### Lithium-doped crystals that contain magnesium: distance to the site's neighbours, substitution energy and change in volume per atom

Listed below are 7 lithium-doped crystals that contain magnesium with their distance to the site's neighbours, substitution energy and change in volume per atom, as obtained from PET-OMAD-S calculations in UPET.

| crystal | crystal structure | defect | mean distance to neighbours (Å) | substitution energy (eV) | change in volume (%) |
|---|---|---|---|---|---|
| Mg3Sc | Cu3Au type | Li-doped, cell of 32 atoms | 3.16 | 0.40 | −0.22 |
| Mg | fcc | Li-doped, cell of 27 atoms | 3.16 | −0.12 | −0.32 |
| Mg3Ni3As4 | P-43m | Li-doped, cell of 30 atoms | 2.73 | −0.19 | −0.67 |
| Mg2GaAgS4 | Pmn2_1 | Li-doped, cell of 32 atoms | 2.45 | −2.04 | −0.56 |
| Mg3Zn2O5 | C2/m | Li-doped, cell of 30 atoms | 2.16 | −1.10 | −1.06 |
| Mg2ZnO3 | P-3m1 | Li-doped, +1.2% biaxial strain in the (0001) plane, cell of 24 atoms | 2.14 | 2.07 | −0.56 |
| MgZn5O6 | R3 | Li-doped, cell of 48 atoms | 1.97 | −0.15 | −0.71 |

For Li-doped Mg3Zn2O5 and Li-doped Mg2ZnO3, the distance to the site's neighbours is 2.16 Å and 2.14 Å respectively, nearly the same, whereas the change in volume per atom is −1.06 % and −0.56 %. Where the distance to the site's neighbours is larger, the change in volume per atom is mostly larger as well. Against the trend, Li-doped Mg3Ni3As4, although its distance to the site's neighbours (2.73 Å) is larger than that of Li-doped Mg2ZnO3 (2.14 Å), has a change in volume per atom of −0.67 %, which is smaller than the −0.56 % of Li-doped Mg2ZnO3. Mean distance to the site's neighbours: 2.09 Å for the 3 crystals that contain oxygen, 2.88 Å for the rest.

The defects are neutral. Their energies refer to atoms exchanged with the pure elements.